### Density of states near the Fermi level and mean nearest-neighbour distance in crystals of space group P4/mmm

Using VASP 6.6.1 and the PBE method, we computed the density of states near the Fermi level and mean nearest-neighbour distance for 9 crystals of space group P4/mmm, and the table gathers them in one place.

```
crystal      DOS within 0.2 eV of the Fermi level (states/eV per atom)  mean nearest-neighbour distance (Å)
FeAuIr6                                                            1.3                               2.6922
V2FeRu                                                             1.2                               2.5315
Fe5Co2Ni2Pd                                                        1.1                               2.4792
TiIn                                                               0.9                               3.0032
LiHF2                                                              0.7                               1.8231
Sr2ZnOsO6                                                          0.6                               2.1081
NbCrSiC                                                            0.6                               2.2893
LaCuMo2O6                                                          0.4                               2.1264
LiBi                                                               0.3                               3.1953
```

Knowing the density of states near the Fermi level of a crystal here tells us little about its mean nearest-neighbour distance.